**Table of Fermi velocity and density for crystals of space group I4/mmm**

This table gives Fermi velocity and density for 10 crystals of space group I4/mmm. None of these values are measured. They come from PBE calculations carried out in VASP.

| crystal | mean Fermi velocity (×10⁵ m/s) | density (g/cm³) |
|---|---|---|
| HfAu2 | 3.069 | 17.0 |
| CoIrRu2 | 4.094 | 14.3 |
| InPd3 | 6.177 | 10.9 |
| ZnPb3 | 9.304 | 9.9 |
| AgSn2 | 9.555 | 7.9 |
| Cu | 10.762 | 8.8 |
| Cu2Sn | 10.965 | 8.4 |
| Zn3Bi | 12.493 | 8.2 |
| ZnCd2 | 12.903 | 7.8 |
| Ag | 13.932 | 10.0 |

The Fermi velocity is highest for Ag (13.932 ×10⁵ m/s) and lowest for HfAu2 (3.069 ×10⁵ m/s). Crystals with a higher density mostly have a lower Fermi velocity, though this is a tendency and not a strict rule. Compare Ag with AgSn2. Although Ag has the higher density (10.0 g/cm³ versus 7.9 g/cm³), its Fermi velocity of 13.932 ×10⁵ m/s is higher than the 9.555 ×10⁵ m/s of AgSn2. Although the density of ZnPb3 (9.9 g/cm³) is close to that of Ag (10.0 g/cm³), their Fermi velocities differ clearly, at 9.304 ×10⁵ m/s and 13.932 ×10⁵ m/s. The mean Fermi velocity is 11.567 ×10⁵ m/s for the 3 crystals that contain zinc and 8.365 ×10⁵ m/s for all others.